In the table that follows, 7 films that contain silicon are listed together with their band gap, electron affinity and ionisation energy, as calculated with SCAN in GPAW. The crystal structures had been relaxed beforehand with PBEsol.

| crystal | crystal structure | film | band gap (eV) | electron affinity (eV) | ionisation energy (eV) |
|---|---|---|---|---|---|
| CsSi(001) | Cmcm | 7.8 Å | 0.40 | 1.92 | 2.32 |
| Si2Ge(11-20) | P-3m1 | 7.8 Å, H-capped | 1.44 | 3.41 | 4.85 |
| Si5Sn(11-20) | P3m1 | 5.9 Å, H-capped | 1.72 | 3.31 | 5.03 |
| SiGeO4(100) | P-42_1m | 8.6 Å | 3.57 | 5.30 | 8.87 |
| SiO2(0001) | P3_221 | 16.4 Å | 4.43 | 4.28 | 8.71 |
| Si3Ge4C(010) | Cm | 9.4 Å | 0.30 | 4.67 | 4.97 |
| SiC(10-10) | wurtzite | 13.3 Å, H-capped | 2.98 | 2.17 | 5.15 |

As a rule, though not without exceptions, the crystals with the higher ionisation energies are also those with the larger band gaps. The tendency does not hold for SiGeO4(100) and SiO2(0001). Here SiGeO4(100) has the higher ionisation energy (8.87 eV, against 8.71 eV for SiO2(0001)), but its band gap, 3.57 eV, is smaller than the 4.43 eV found for SiO2(0001).